For 7 crystals of three elements, the formation energy and effective hole mass are given in the following table. The values were obtained from calculations with HSE06 in VASP.

| crystal | formation energy (eV/atom) | hole mass (mₑ) |
|---|---|---|
| ZnPbP2 (I-42d) | -0.0398 | 0.104 |
| ZnBeTe2 (Pmc2_1) | -0.5302 | 0.346 |
| HgPbTe2 (P-4m2) | -0.2194 | 0.456 |
| Si5SnN8 (Pm) | -0.8948 | 1.136 |
| CaSn2O5 (C2/c) | -2.0014 | 1.980 |
| NiPbO2 (Cmcm) | -1.0378 | 2.009 |
| AlInO3 (R3c) | -2.3699 | 2.768 |

When the crystals are compared in pairs, the one with the higher formation energy usually has the smaller effective hole mass. The trend does not hold everywhere. Compared with ZnBeTe2, HgPbTe2 has a higher formation energy (-0.2194 eV/atom against -0.5302 eV/atom), but its effective hole mass is larger (0.456 mₑ against 0.346 mₑ). Of all crystals in the table, ZnPbP2 has the highest formation energy, -0.0398 eV/atom, while AlInO3 has the lowest formation energy, -2.3699 eV/atom.